## Shear modulus and Debye temperature of crystals of space group Cmmm that contain platinum

We calculate the shear modulus and Debye temperature of 18 crystals of space group Cmmm that contain platinum with MACE-MPA-0, using MACE, and collect the results below. The mean atomic mass column reflects the formula of each crystal, not a computed value.

| crystal | mean atomic mass (u) | shear modulus (GPa) | elastic Debye temperature (K) |
|---|---|---|---|
| ScNiPt4 | 147.33 | 56.7 | 258.16 |
| FeCo5Pt6 | 126.75 | 106.5 | 365.63 |
| ScNi2Pt3 | 124.60 | 60.0 | 285.58 |
| SrPd4Pt | 118.06 | 46.0 | 264.01 |
| CoCu2Pt | 95.28 | 62.5 | 321.47 |
| MnNi5Pt2 | 92.32 | 91.7 | 392.19 |
| MnNi2Pt | 91.85 | 84.6 | 380.25 |
| Fe5CuPt2 | 91.62 | 54.6 | 308.27 |
| Fe2CoPt | 91.43 | 82.0 | 375.83 |
| HgPt3O6 | 88.18 | 60.5 | 327.26 |
| Cu5Pt | 85.47 | 53.3 | 312.77 |
| Fe2Co3Pt | 80.59 | 50.6 | 314.57 |
| Fe3Ni2Pt | 80.00 | 75.2 | 381.18 |
| Al6NiPt2Ru3 | 76.16 | 95.6 | 446.60 |
| Fe3Co4Pt | 74.79 | 69.4 | 379.67 |
| Al4CoPtRu2 | 70.51 | 107.1 | 488.20 |
| Fe2Ni9Pt | 69.58 | 92.6 | 448.01 |
| Al4Ni3Pt | 59.89 | 52.9 | 373.52 |

A higher shear modulus usually goes with a higher Debye temperature in this set. Compare FeCo5Pt6 and Fe3Ni2Pt. The shear modulus of FeCo5Pt6 is higher, 106.5 GPa against 75.2 GPa, yet its Debye temperature of 365.63 K is lower than the 381.18 K of Fe3Ni2Pt.